For 16 crystals that contain cadmium, the following table gives the elastic constant C33, mean nearest-neighbour distance, transverse speed of sound and maximum zone-centre phonon frequency without LO shift. All values were calculated with PBEsol, using VASP.

| crystal | C33 (GPa) | mean nearest-neighbour distance (Å) | transverse speed of sound (km/s) | max. phonon at Γ, no LO shift (cm⁻¹) |
|---|---|---|---|---|
| HgCdTe2 (P3m1) | 71 | 2.8171 | 1.40 | 143.0 |
| Cd3Hg3Se5S (P3m1) | 84 | 2.6210 | 1.46 | 256.6 |
| InCdBiTe (R3m) | 66 | 2.8592 | 1.50 | 150.3 |
| Cd3HgTe2S2 (P3m1) | 81 | 2.6082 | 1.52 | 273.7 |
| CdAg2Au (P-3m1) | 182 | 2.8867 | 1.52 | 166.3 |
| Cd4Te2SeS (R3m) | 77 | 2.6549 | 1.61 | 265.1 |
| Cd2HgSeS2 (P3m1) | 91 | 2.5497 | 1.63 | 286.3 |
| MgCd3Te2S2 (R3m) | 78 | 2.5948 | 1.71 | 360.7 |
| InCd2CuSe4 (I-42m) | 74 | 2.4889 | 1.80 | 200.4 |
| CaCdO2 (P-4m2) | 74 | 2.2129 | 1.81 | 429.5 |
| CdPb2SeS2 (P-3m1) | 91 | 2.8636 | 1.82 | 237.9 |
| Be2Cd3Se4S (I-4m2) | 97 | 2.4214 | 2.09 | 502.4 |
| SrCdF4 (P4/nmm) | 155 | 2.4020 | 2.31 | 385.6 |
| K2CdH4 (I4/mmm) | 41 | 2.2433 | 2.37 | 1121.0 |
| MgZn8CdO10 (P3m1) | 210 | 1.9822 | 2.58 | 612.5 |
| Be2CdS3 (I-4m2) | 137 | 2.1834 | 3.30 | 605.5 |

There is a tendency for maximum zone-centre phonon frequency without LO shift and mean nearest-neighbour distance to run in opposite directions: a higher maximum zone-centre phonon frequency without LO shift generally comes with a smaller mean nearest-neighbour distance. Not every pair fits, however. For Cd3HgTe2S2 and InCd2CuSe4 the maximum zone-centre phonon frequency without LO shift is 273.7 cm⁻¹ and 200.4 cm⁻¹, and the mean nearest-neighbour distance is 2.6082 Å and 2.4889 Å, so the higher maximum zone-centre phonon frequency without LO shift here goes with the larger mean nearest-neighbour distance. Of all the crystals listed, K2CdH4 has the highest maximum zone-centre phonon frequency without LO shift (1121.0 cm⁻¹) and HgCdTe2 the lowest (143.0 cm⁻¹).

Whether all of these crystals can be made is not something calculations of this sort can settle. Some of them exist only on paper.